The following data cover 18 point defects in crystals that contain nickel. Their distance to the site's neighbours and change in volume per atom were calculated with PBEsol, using GPAW.

| crystal | crystal structure | defect | mean distance to neighbours (Å) | change in volume (%) |
|---|---|---|---|---|
| Al5Ni | C2/m | 20% Ge, +4.5% biaxial strain in the (001) plane | 2.8240 | 0.34 |
| Y2NiPdBi2 | R3m | Co-doped, cell of 24 atoms | 2.7673 | −0.06 |
| NiPt3Si4 | Pm | 25% Sb | 2.7478 | 8.81 |
| Ti4Ni4Si3Ge | Pm | 25% Ag | 2.7254 | 4.93 |
| NiRuSi2 | P4/mmm | Ir-doped, cell of 32 atoms | 2.6878 | 0.35 |
| NiRu2 | P-3m1 | 25% Ag | 2.6755 | 3.65 |
| Ni3Sn2S2 | R-3m | 12.5% As | 2.6643 | −1.43 |
| Al2NiCu | P4/mmm | 25% Ag | 2.6518 | 3.03 |
| NiPdSiGe | Pmm2 | 25% Cu | 2.6457 | 1.30 |
| NiBi | NiAs type | 25% Sb | 2.6395 | −2.70 |
| Co2NiSi6 | P-3m1 | 16.7% In | 2.5743 | 9.33 |
| NiPdSi | P-62m | 16.7% Ge | 2.5173 | 1.11 |
| TiNiSi | Pnma | 25% Ga | 2.5126 | 1.78 |
| CoNiB2 | Amm2 | 16.7% Au | 2.3004 | 4.72 |
| Ni3S4 | Fd-3m | 8.33% Fe | 2.0933 | −0.54 |
| YNi4B | P6/mmm | 25% C | 1.9736 | −0.46 |
| MgNiH2 | P4/mmm | 25% Zn, +1% biaxial strain in the (001) plane | 1.8767 | 5.70 |
| LuNi2B2C | I4/mmm | 25% N | 1.3395 | −0.91 |

The values of change in volume per atom span the interval between NiBi with 25% Sb, with −2.70 %, and Co2NiSi6 with 16.7% In, with 9.33 %. There is no evident connection here between change in volume per atom and distance to the site's neighbours.